### Crystals that contain silicon compared by effective electron mass and effective hole mass

Take 13 crystals that contain silicon. Their effective electron mass and effective hole mass, as listed below, were obtained from PBEsol calculations in Quantum ESPRESSO. All structures had already been relaxed with PBE. The values here were calculated on those structures. The mean atomic mass is the exception among the columns. It follows from the formula alone. Calculations like these do not tell us whether all of these crystals can be made. Some of them exist only on paper.

```
crystal       structure  electron mass (mₑ)  hole mass (mₑ)  mean atomic mass (u)
TiNiSi     half-Heusler                0.89            1.12                  44.9
SiGe           wurtzite                0.13            0.15                  50.4
Si4GeC5             R3m                0.32            0.58                  24.5
VCoSi      half-Heusler                0.35            0.69                  46.0
HfSi4PbN8            P1                0.43            1.16                  43.6
Si2CO6               C2                0.53            2.66                  18.2
SiC            wurtzite                0.35            0.72                  20.0
Si2GeSnO8            C2                0.64            3.52                  31.3
ZrSi5N8            R-3m                0.48            0.61                  24.6
Hf2SiSnO8         I-4m2                0.53            3.51                  52.6
Si2SnC3            P3m1                0.31            0.48                  35.2
HfSi2SnO8         I-4m2                0.41            2.30                  40.1
Hf3Si3N8            P-6                0.42            3.33                  52.3
```

Put the effective hole mass next to the effective electron mass. Where the effective hole mass is larger, the effective electron mass is mostly larger as well. Not every pair follows this. For Hf3Si3N8, the effective hole mass is 3.33 mₑ, above the 1.12 mₑ of TiNiSi. But the effective electron mass of Hf3Si3N8 is 0.42 mₑ, which is smaller than the 0.89 mₑ of TiNiSi. TiNiSi has the largest effective electron mass here, 0.89 mₑ. SiGe has the smallest, 0.13 mₑ.